Calculated distance to the site's neighbours, substitution energy and change in volume per atom for germanium-doped crystals

We ran SevenNet-0 calculations in SevenNet 0.13.0 for 10 germanium-doped crystals, and the table shows the resulting distance to the site's neighbours, substitution energy and change in volume per atom.

```
crystal,crystal structure,defect,mean distance to neighbours (Å),substitution energy (eV),change in volume (%)
Sc2Al,P6_3/mmc,"Ge-doped, cell of 36 atoms",3.096,-1.0,0.046
TiAl,P4/mmm,"Ge-doped, cell of 32 atoms",2.801,-0.5,-0.300
YSc2InN4,I-4m2,"Ge-doped, −0.75% biaxial strain in the (001) plane, cell of 40 atoms",2.366,0.3,-0.347
Al4GaP5,Imm2,"Ge-doped, cell of 30 atoms",2.425,1.3,0.101
Al2AsP,P-4m2,"Ge-doped, cell of 32 atoms",2.467,1.4,0.896
ZnS,P6_3mc,"Ge-doped, cell of 32 atoms",2.546,2.0,1.675
AlInS3,R32,"Ge-doped, cell of 30 atoms",2.553,2.1,1.259
Na2CdSiO4,C222_1,"Ge-doped, cell of 32 atoms",1.782,3.3,1.551
Al2SiO5,Pnnm,"Ge-doped, cell of 32 atoms",2.034,5.4,2.007
Si3N4,I-43d,"Ge-doped, cell of 28 atoms",2.230,6.8,6.655
```

There is a general trend in the table for the substitution energy to be higher where the change in volume per atom is larger. The trend does not hold for Ge-doped Sc2Al and Ge-doped YSc2InN4. Ge-doped Sc2Al has a larger change in volume per atom than Ge-doped YSc2InN4 (0.046 % and -0.347 %). Its substitution energy of -1.0 eV is still lower than the 0.3 eV of Ge-doped YSc2InN4. Of the crystals in the table, 3 contain silicon. Their mean change in volume per atom is 3.404 %, while the rest average 0.476 %. The largest change in volume per atom in this set belongs to Ge-doped Si3N4 (6.655 %). The smallest belongs to Ge-doped YSc2InN4 (-0.347 %).